## Calculated mean nearest-neighbour distance and surface energy for films that contain tungsten

The table lists mean nearest-neighbour distance and surface energy for 11 films that contain tungsten. All values were calculated with PET-MAD-S 1.6 in UPET 0.3.1.

\begin{tabular}{lrrrr}
\hline
crystal & crystal structure & film & mean nearest-neighbour distance (Å) & surface energy (J/m²) \\
\hline
W3Mo(010) & Immm & 9.0 Å & 2.67 & 3.4 \\
TaNbWC3(110) & I4mm & 6.6 Å & 2.13 & 1.2 \\
TaW2(001) & Fmmm & 6.7 Å & 2.74 & 3.5 \\
HfTiW2O8(010) & Cmmm & 10.3 Å & 1.95 & 1.2 \\
VW2Si4Ge2(010) & Fmmm & 12.0 Å & 2.55 & 1.8 \\
NbWSi2Ge2(100) & C2/m & 12.2 Å & 2.59 & 1.6 \\
WMo2N3(11-20) & P-6m2 & 7.1 Å & 2.10 & 2.2 \\
IrW(001) & Pmma & 14.6 Å & 2.71 & 2.8 \\
Ta3WMo2(110) & P4/mmm & 4.5 Å & 2.63 & 2.9 \\
TaW(010) & Cmmm & 11.4 Å & 2.74 & 2.9 \\
W5Mo(010) & Cmmm & 4.5 Å & 2.61 & 3.4 \\
\hline
\end{tabular}

Of the crystals, 4 contain molybdenum. Their mean surface energy is 3.0 J/m², against 2.1 J/m² for the others. Where the surface energy is higher, the mean nearest-neighbour distance is mostly larger too. Compare W5Mo(010) with IrW(001). The surface energy is 3.4 J/m² for W5Mo(010) and 2.8 J/m² for IrW(001). The mean nearest-neighbour distance is 2.61 Å and 2.71 Å. So W5Mo(010) has the higher surface energy and yet the smaller mean nearest-neighbour distance. W3Mo(010) and TaW(010) are another exception. W3Mo(010) has the higher surface energy, 3.4 J/m² against 2.9 J/m². Yet its mean nearest-neighbour distance is smaller, 2.67 Å against 2.74 Å.